We calculated the densities of states near the Fermi level of 14 crystals that contain lanthanum with PBEsol in SIESTA. The results are collected in the table below. Before these calculations, the structures had been relaxed with PBE, which is a different method. The mean atomic mass follows from the chemical formula alone, so it is not a calculated result.

```
crystal	structure	DOS within 0.2 eV of the Fermi level (states/eV per atom)	mean atomic mass (u)
La2InAu2Ge	P3m1	0.669	143
LaI	NiAs type	0.548	133
La2CdGe	Amm2	1.115	116
LaGaGe	I-4m2	0.378	94
LaGa2Ni	Cmmm	0.724	84
LaYNi2Se6	P4/mmm	0.594	82
LaNi2SiSn	I4mm	0.780	81
LaSiGe	I-4m2	0.416	80
CsLaAl2Ge2	Pmm2	0.603	79
LaZnNiSi	Cmmm	0.777	73
LaY4Mg5	P4/mmm	1.224	62
LaFeO3	cubic perovskite	0.434	49
LaYV2O6	P4/mmm	0.666	43
LaB2C2	P4/mbm	0.200	37
```

Of all crystals in the table, LaY4Mg5 has the highest density of states near the Fermi level and LaB2C2 the lowest. Knowing the mean atomic mass of a crystal in this table does not tell us much about its density of states near the Fermi level.